A worked example: maximum zone-centre phonon frequency without LO shift and elastic constant C11 in crystals that contain lanthanum

We calculated the maximum zone-centre phonon frequency without LO shift and elastic constant C11 of 9 crystals that contain lanthanum with MACE-MPA-0+D3(BJ), running the calculations in MACE 0.3.16. The table gathers the results.

| crystal | max. phonon at Γ, no LO shift (cm⁻¹) | C11 (GPa) |
|---|---|---|
| LaAl2BiO6 (P-3m1) | 821 | 151.79 |
| La2Hf3Ag2O10 (I4/mmm) | 756 | 269.91 |
| LaTaSn2O6 (R-3) | 744 | 120.90 |
| La2ZnO4 (I4/mmm) | 645 | 237.39 |
| LaLuSc2O6 (R3) | 639 | 286.94 |
| La2TiBiO6 (R3) | 633 | 173.22 |
| La2MnCdO6 (R-3) | 604 | 224.49 |
| LaSc2N3 (P-3m1) | 596 | 299.24 |
| LaYGeI2 (R3m) | 197 | 59.21 |

Plotting elastic constant C11 against maximum zone-centre phonon frequency without LO shift for these crystals would give no clear trend.